Using VASP with PBE, we calculated the density, mean nearest-neighbour distance, minimum direct gap and formation energy of 17 crystals that contain phosphorus, and the results are collected in the table.

```
crystal           density (g/cm³)  mean nearest-neighbour distance (Å)  minimum direct gap (eV)  formation energy (eV/atom)
Na4CuAuP2 (C2/m)              4.1                               2.6277                    0.567                       -0.44
GaIn4P5 (I-4m2)               4.5                               2.5288                    0.535                       -0.25
GaIn3P4 (R3m)                 4.5                               2.5031                    0.384                       -0.25
MgCdPCl (Pmm2)                3.1                               2.4964                    1.638                       -0.74
AlIn3P4 (Amm2)                4.1                               2.4795                    0.931                       -0.31
Al4Ga3As6P (Cm)               4.1                               2.4546                    1.173                       -0.44
Ga7As5P2 (R3m)                4.8                               2.4409                    0.453                       -0.36
Al3InAsP3 (Pmm2)              3.3                               2.4281                    1.568                       -0.48
CsBiP2Se6 (P2_1)              4.5                               2.4150                    1.975                       -0.43
Ga2AsP (Pmn2_1)               4.6                               2.4068                    0.764                       -0.37
Ga5AsP4 (Imm2)                4.3                               2.3911                    1.216                       -0.40
AlGa4P5 (R3m)                 3.7                               2.3823                    1.651                       -0.46
AlGa3P4 (P3m1)                3.6                               2.3809                    1.411                       -0.47
NaBiP2Se6 (P2_1)              4.7                               2.3602                    1.834                       -0.36
ZnSiP2 (I-42d)                3.3                               2.2981                    1.361                       -0.33
PBrF4 (P4/nmm)                2.7                               1.8021                    2.118                       -1.89
BPO4 (P3_121)                 2.9                               1.4832                    7.137                       -2.28
```

Minimum direct gap and mean nearest-neighbour distance tend to move in opposite directions here: where the minimum direct gap is larger, the mean nearest-neighbour distance is usually smaller. Consider MgCdPCl and Ga2AsP. Although the minimum direct gap of MgCdPCl is larger (1.638 eV against 0.764 eV), its mean nearest-neighbour distance is larger: 2.4964 Å against 2.4068 Å.

CsBiP2Se6 is another exception: its minimum direct gap is larger than that of ZnSiP2 (1.975 eV vs. 1.361 eV), yet its mean nearest-neighbour distance is larger (2.4150 Å vs. 2.2981 Å). At 7.137 eV, the minimum direct gap of BPO4 is the largest listed. GaIn3P4 sits at the other end with 0.384 eV.

Usually, PBE overestimates volumes slightly, so densities come out slightly low. Not all of these crystals need be makeable, and calculations of this kind do not decide that. Some exist only on paper.